Crystals that contain cobalt: bulk modulus, elastic constant C33, mean nearest-neighbour distance and elastic constant C11

The table below lists the bulk modulus, elastic constant C33, mean nearest-neighbour distance and elastic constant C11 of 8 crystals that contain cobalt, as calculated with PET-OMat-S in UPET.

| crystal | bulk modulus (GPa) | C33 (GPa) | mean nearest-neighbour distance (Å) | C11 (GPa) |
|---|---|---|---|---|
| Co3Ni2Cu3 (P-6m2) | 150.5 | 279 | 2.3148 | 234.8 |
| Co8NiRu (P3m1) | 178.2 | 333 | 2.4662 | 325.3 |
| CoCu5Ag2 (P3m1) | 127.1 | 205 | 2.5662 | 190.7 |
| TiCoF6 (P4/mmm) | 74.1 | 247 | 1.8955 | 102.8 |
| VCo2Si6 (P-3m1) | 143.9 | 236 | 2.3270 | 200.1 |
| Co2PdSi6 (P-3m1) | 140.5 | 180 | 2.3112 | 206.6 |
| CoPtTe2 (P-3m1) | 103.9 | 181 | 2.6798 | 141.1 |
| Al2CoCu (R3m) | 115.0 | 238 | 2.4935 | 168.6 |

The elastic constant C11 ranges from 102.8 GPa for TiCoF6 to 325.3 GPa for Co8NiRu. Crystals with a higher bulk modulus tend, on the whole, to have a higher elastic constant C11 as well. One departure from this pattern concerns VCo2Si6 and Co2PdSi6. The bulk modulus of VCo2Si6 is higher (143.9 GPa against 140.5 GPa), while its elastic constant C11 is lower (200.1 GPa against 206.6 GPa).